Calculations with PET-OMAD-S in UPET yield the mean nearest-neighbour distance, density and formation energy of the 10 crystals of space group Fddd in the table. No calculation is needed for the mean atomic mass, which follows from the formula.

| crystal | mean nearest-neighbour distance (Å) | density (g/cm³) | formation energy (eV/atom) | mean atomic mass (u) |
|---|---|---|---|---|
| LiH2N | 1.286 | 1.2 | -0.57 | 5.7 |
| KC8 | 1.605 | 2.0 | -0.07 | 15.0 |
| CsC8 | 1.635 | 3.0 | -0.10 | 25.4 |
| VSi2 | 2.457 | 4.8 | -0.58 | 35.7 |
| K2Pd3Se4 | 2.672 | 5.3 | -0.69 | 79.3 |
| Na2Pd3Se4 | 2.597 | 5.7 | -0.58 | 75.7 |
| Cs2Pd3Se4 | 2.737 | 5.9 | -0.74 | 100.1 |
| TiGe2 | 2.607 | 6.9 | -0.53 | 64.4 |
| ZrGa2 | 2.618 | 7.1 | -0.40 | 76.9 |
| LiAuTe | 2.655 | 7.2 | -0.41 | 110.5 |

- Crystals with a higher mean atomic mass tend to have a larger mean nearest-neighbour distance as well.
- A counterexample is Na2Pd3Se4, whose mean atomic mass of 75.7 u is higher than the 64.4 u of TiGe2, while its mean nearest-neighbour distance, 2.597 Å, is smaller than the 2.607 Å found for TiGe2.
- In the table, the largest mean nearest-neighbour distance belongs to Cs2Pd3Se4 (2.737 Å) and the smallest mean nearest-neighbour distance to LiH2N (1.286 Å).